Table of elastic constant C11, elastic constant C33 and mean nearest-neighbour distance for crystals of two elements

For 12 crystals of two elements, the elastic constant C11, elastic constant C33 and mean nearest-neighbour distance given below were calculated with LDA using VASP 6.6.1. Mean atomic masses in the table follow from the formulas and are not outputs of the calculations.

| crystal | structure | C11 (GPa) | C33 (GPa) | mean atomic mass (u) | mean nearest-neighbour distance (Å) |
|---|---|---|---|---|---|
| TiO2 | P6_222 | 101.73 | 109.85 | 27 | 1.798 |
| Si3Ge | P-4m2 | 179.72 | 150.08 | 39 | 2.356 |
| CdO | P4_2/mnm | 98.89 | 175.85 | 64 | 2.139 |
| SrO | NiAs type | 165.75 | 250.72 | 52 | 2.527 |
| TaAs | I4_1md | 321.53 | 267.92 | 128 | 2.584 |
| TaP | I4_1md | 381.66 | 313.27 | 106 | 2.501 |
| Fe2Ni | I4/mmm | 449.30 | 360.18 | 57 | 2.399 |
| WSi2 | P6_222 | 470.48 | 455.51 | 80 | 2.554 |
| MnNi2 | CdI2 type | 474.65 | 525.10 | 57 | 2.405 |
| ZrN | NiAs type | 524.20 | 564.61 | 53 | 2.266 |
| WSi2 | I4/mmm | 464.22 | 587.40 | 80 | 2.585 |
| TaN | P-62m | 578.06 | 735.35 | 97 | 2.069 |

A higher elastic constant C11 tends to go with a higher elastic constant C33, although not in every case. MnNi2 has a higher elastic constant C11 than WSi2 (I4/mmm) (474.65 GPa against 464.22 GPa), yet its elastic constant C33 is lower, at 525.10 GPa against 587.40 GPa.

The 3 crystals that contain oxygen have a mean elastic constant C33 of 178.81 GPa. For the others, the mean is 439.94 GPa. The elastic constant C33 ranges from 109.85 GPa for TiO2 to 735.35 GPa for TaN.